**Point defects in crystals that contain titanium, calculated distance to the site's neighbours, change in volume per atom and density of states near the Fermi level**

The distance to the site's neighbours, change in volume per atom and density of states near the Fermi level shown here for 7 point defects in crystals that contain titanium are calculated values. The unnamed code was used, with r2SCAN as the method.

| crystal | crystal structure | defect | mean distance to neighbours (Å) | change in volume (%) | DOS within 0.4 eV of the Fermi level (states/eV per atom) |
|---|---|---|---|---|---|
| Ti2CuSb3 | P-4m2 | Sn-doped, cell of 24 atoms | 2.91 | 0.183 | 0.7 |
| TiAg | P4/nmm | Ta-doped, cell of 32 atoms | 2.89 | 0.117 | 0.6 |
| Ti | hcp | Ru-doped, cell of 36 atoms | 2.86 | -0.956 | 1.2 |
| HfTi7Si8 | Pm | Nb-doped, cell of 32 atoms | 2.65 | 0.217 | 0.4 |
| Ti2GaC | P6_3/mmc | 12.5% Si | 2.31 | 3.480 | 0.4 |
| TiNb2N3 | Cmcm | 12.5% Hf | 2.21 | 0.806 | 0.4 |
| LaTiO3 | Pnma | 4.17% F | 2.14 | 0.785 | 0.5 |

Among the listed crystals, the change in volume per atom is largest for Ti2GaC with 12.5% Si, at 3.480 %, and smallest for Ru-doped Ti, at -0.956 %. In general, the density of states near the Fermi level is lower where the change in volume per atom is larger. An exception is found for Sn-doped Ti2CuSb3 and Ta-doped TiAg: the change in volume per atom of Sn-doped Ti2CuSb3 is larger (0.183 % against 0.117 %), yet its density of states near the Fermi level is higher (0.7 states/eV per atom against 0.6 states/eV per atom).